# The elastic constant C13 and electron–phonon coupling constant of crystals of space group P6_3/mmc

In the following table, 9 crystals of space group P6_3/mmc are compared by their elastic constant C13 and electron–phonon coupling constant, each value calculated with PBEsol in the unnamed plane-wave code.

| crystal | C13 (GPa) | electron–phonon coupling λ |
|---|---|---|
| HfNbN2 | 212.64 | 1.3 |
| Zr2RuB | 138.28 | 1.2 |
| Ti3GaN2 | 129.41 | 0.5 |
| Ti3AlN2 | 116.39 | 0.4 |
| Ti3InN2 | 113.19 | 0.5 |
| Ta2Al3Ni | 103.97 | 0.1 |
| ZrNi2Sn | 103.40 | 0.3 |
| Zr2AlN | 95.89 | 0.3 |
| Ti3AlC2 | 74.25 | 0.2 |

The electron–phonon coupling constant spans from 0.1 for Ta2Al3Ni up to 1.3 for HfNbN2. On the whole, a higher elastic constant C13 goes with a larger electron–phonon coupling constant in this table. Against this trend, Ta2Al3Ni has a higher elastic constant C13 than Zr2AlN (103.97 GPa and 95.89 GPa), but an electron–phonon coupling constant that is smaller, 0.1 as opposed to 0.3. The 4 crystals that contain aluminium have a mean electron–phonon coupling constant of 0.2, the others one of 0.8.